What follows is a table of shear modulus, density and maximum zone-centre phonon frequency without LO shift for 14 crystals that contain barium, all of it calculated with MACE-MPA-0 in MACE 0.3.16.

| crystal | structure | shear modulus (GPa) | density (g/cm³) | max. phonon at Γ, no LO shift (cm⁻¹) |
|---|---|---|---|---|
| BaLaBi | I4/mmm | 15.11 | 6.73 | 84.04 |
| BaSnTe2 | R-3m | 18.79 | 5.52 | 111.54 |
| Ba3Ni | Cmmm | 4.76 | 3.90 | 115.42 |
| BaEuAl8 | Cmmm | 28.41 | 3.76 | 345.60 |
| Ba2CdO3 | Pnma | 30.14 | 6.33 | 407.21 |
| Ba3Au2O6 | I4/mmm | 27.01 | 7.75 | 514.69 |
| BaSrCu2O4 | Amm2 | 35.05 | 5.41 | 556.64 |
| BaSnO3 | cubic perovskite | 83.01 | 6.89 | 562.19 |
| Ba2GePbO6 | P4/mmm | 69.64 | 7.46 | 633.08 |
| BaEuTi2O6 | P4/mmm | 95.62 | 6.30 | 639.09 |
| BaSrAs4O12 | P2/m | 52.10 | 4.88 | 712.67 |
| Ba3ZrHf2O9 | Cmmm | 92.86 | 7.38 | 740.85 |
| BaHfGa2O6 | P4/mmm | 74.80 | 7.80 | 773.50 |
| BaSc2Si2O8 | P-3c1 | 24.87 | 3.07 | 1063.06 |

If I sort the table by shear modulus, BaEuTi2O6 comes out on top at 95.62 GPa and Ba3Ni at the bottom at 4.76 GPa. I see a general tendency for the maximum zone-centre phonon frequency without LO shift to be higher when the shear modulus is higher. It is a tendency, not a law. BaSnO3 and BaSc2Si2O8 break the pattern. With 83.01 GPa, BaSnO3 has the higher shear modulus (against 24.87 GPa for BaSc2Si2O8), while its maximum zone-centre phonon frequency without LO shift of 562.19 cm⁻¹ is lower than the 1063.06 cm⁻¹ of BaSc2Si2O8. I should add that calculations of this kind say nothing about whether every one of these crystals can be made. Some exist only on paper.